**Computed degree of spin polarisation near the Fermi level and net spin moment per atom for crystals of space group P4/mmm**

Listed here are 8 crystals of space group P4/mmm together with their degree of spin polarisation near the Fermi level and net spin moment per atom, which were computed with PBE using VASP. The crystal structures used here had been relaxed beforehand with PBEsol. The mean atomic mass listed in the table is not a result of the calculations but follows directly from the chemical formula.

\begin{tabular}{lrrr}
\hline
crystal & degree of spin polarisation (\%) & net moment per atom (μB) & mean atomic mass (u) \\
\hline
SrFeCO2 & 2 & 0.34 & 37.5 \\
Co5Si3Ge2 & 27 & 0.27 & 52.4 \\
Fe4Co3Ni & 71 & 2.10 & 57.4 \\
AlNi6Pd & 57 & 0.29 & 60.7 \\
Fe4Co3Pd & 59 & 2.06 & 63.3 \\
Li2TiAu & 4 & 0.40 & 64.7 \\
Fe4Co3Pt & 57 & 2.06 & 74.4 \\
FePt & 36 & 1.60 & 125.5 \\
\hline
\end{tabular}

The net spin moment per atom and the degree of spin polarisation near the Fermi level tend to rise together: where the net spin moment per atom is larger, the degree of spin polarisation near the Fermi level is mostly higher too. This is not without exceptions. SrFeCO2, whose net spin moment per atom of 0.34 μB is larger than that of Co5Si3Ge2 (0.27 μB), has a degree of spin polarisation near the Fermi level of 2 %, which is lower than the 27 % of Co5Si3Ge2.

Among the entries, Fe4Co3Ni has the largest net spin moment per atom at 2.10 μB, while Co5Si3Ge2 has the smallest, at 0.27 μB. Averaged over the 5 entries that contain iron, the net spin moment per atom is 1.63 μB, compared with 0.32 μB for the rest.